Surface energy and mean nearest-neighbour distance in a set of films with (11-20) faces

For 10 films with (11-20) faces, the surface energy and mean nearest-neighbour distance were obtained from PET-MAD-S 1.6+D3(BJ) calculations carried out with UPET 0.3.1, and the results are collected in the following table.

```
crystal            crystal structure    film  surface energy (J/m²)  mean nearest-neighbour distance (Å)
BaMgC2O6(11-20)                 R-3m  10.2 Å                  1.049                               1.4933
MgZnO2(11-20)                   P3m1   9.9 Å                  1.558                               1.9215
YAlN2(11-20)                    P3m1   8.6 Å                  1.104                               1.9780
InN(11-20)                  wurtzite   3.5 Å                  1.431                               2.0494
BeSe(11-20)                 wurtzite  11.0 Å                  0.663                               2.1830
ZnAlPS(11-20)                    R3m   5.7 Å                  0.982                               2.2739
CdZnS2(11-20)                   P3m1   3.9 Å                  0.481                               2.3042
AlGa2SbP2(11-20)                P3m1   8.1 Å                  0.763                               2.3887
Ga2InSbAs2(11-20)               P3m1   4.3 Å                  0.516                               2.4834
GaInSb2(11-20)                   R3m   9.1 Å                  0.592                               2.6820
```

- As a rule, those crystals whose surface energy is higher have a mean nearest-neighbour distance that is smaller.
- An exception is InN(11-20) compared with BaMgC2O6(11-20). Its surface energy is higher: 1.431 J/m² versus 1.049 J/m². Its mean nearest-neighbour distance is larger: 2.0494 Å versus 1.4933 Å.
- The same irregularity appears in the comparison of GaInSb2(11-20) with CdZnS2(11-20), where GaInSb2(11-20) combines the higher surface energy (0.592 J/m², against 0.481 J/m²) with a mean nearest-neighbour distance that is larger (2.6820 Å, against 2.3042 Å).
- The extremes of the mean nearest-neighbour distance in this set are GaInSb2(11-20), at 2.6820 Å, and BaMgC2O6(11-20), at 1.4933 Å, the former being the largest and the latter the smallest.